You'll find 13 sheets that contain selenium listed below together with their electron affinity, ionisation energy and band gap, each calculated with PBE+D4 using VASP. I should mention that the crystal structures were relaxed beforehand with PBE+D3(BJ), not with the method used here.

| crystal | form | electron affinity (eV) | ionisation energy (eV) | band gap (eV) |
|---|---|---|---|---|
| Bi2Sb2Te3Se3 | 2 layers | 4.63 | 4.99 | 0.4 |
| P2Se3 | 3 layers | 3.72 | 5.24 | 1.5 |
| GaSe | 4 layers | 4.04 | 5.22 | 1.2 |
| As2Se3 | 4 layers | 4.47 | 5.10 | 0.6 |
| Ga2SeS | 2 layers | 3.94 | 5.69 | 1.8 |
| In3Se2S | 2 layers | 4.58 | 5.77 | 1.2 |
| Sb2Se3 | 2 layers | 4.22 | 4.95 | 0.7 |
| Bi2Te2Se | 3 layers | 4.63 | 5.00 | 0.4 |
| Ga2TeSe | 4 layers | 4.06 | 4.71 | 0.7 |
| BiSb3Te4Se2 | single layer | 4.29 | 4.99 | 0.7 |
| BiSbSe2I2 | 2 layers | 4.29 | 5.69 | 1.4 |
| In2SeS | 2 layers | 4.49 | 5.75 | 1.3 |
| Bi4Te3Se3 | 2 layers | 4.70 | 5.24 | 0.5 |

The electron affinity is largest for Bi4Te3Se3, at 4.70 eV, and smallest for P2Se3, at 3.72 eV. Broadly, the larger the electron affinity, the smaller the band gap, though the rule is not strict.

Take In2SeS and Sb2Se3, which do not fit: the electron affinity of In2SeS is larger (4.49 eV, against 4.22 eV for Sb2Se3), whilst its band gap is larger (1.3 eV, against 0.7 eV). Comparing In3Se2S with Ga2TeSe turns up another exception. The electron affinity of In3Se2S is larger at 4.58 eV, against 4.06 eV for Ga2TeSe, whereas its band gap is larger, at 1.2 eV against 0.7 eV. Split the table into the 3 crystals that contain gallium and the rest, and the mean electron affinity is 4.01 eV in the first group and 4.40 eV in the second. Although As2Se3 and In2SeS share nearly the same electron affinity, 4.47 eV against 4.49 eV, the band gap of As2Se3 is 0.6 eV and that of In2SeS is 1.3 eV, a clear difference.